This table collects the calculated minimum direct gap and surface energy of 10 films that contain germanium. The unnamed code serves for all calculations, which use PBEsol.

```
crystal,crystal structure,film,minimum direct gap (eV),surface energy (J/m²)
GeO2(0001),P3_121,13.3 Å,3.620,0.614
SiGeO4(100),P2_1,13.0 Å,1.335,1.398
ZrGeO4(010),Cmmm,13.4 Å,1.260,1.070
Ge2SnO6(001),C2/c,7.9 Å,1.169,1.366
GeSn4Te2S3(010),R3m,4.2 Å,1.157,0.205
Ti2GeSnO8(010),Immm,9.8 Å,1.066,1.118
Ge3SnTe2Se2(010),Cm,6.2 Å,0.679,0.421
Ge3N4(0001),P6_3/m,4.6 Å,0.493,2.228
Si3GeSnC3(11-20),R3m,6.7 Å,0.472,1.163
Cu2GeSe2S(100),Cmc2_1,11.5 Å,0.456,0.225
```

Of all entries, GeO2(0001) shows the largest minimum direct gap, at 3.620 eV, while Cu2GeSe2S(100) shows the smallest minimum direct gap, at 0.456 eV. The entries do not reveal a consistent dependence of the surface energy on the minimum direct gap. The 5 crystals that contain oxygen have a mean minimum direct gap of 1.690 eV, and the remaining ones a mean minimum direct gap of 0.651 eV.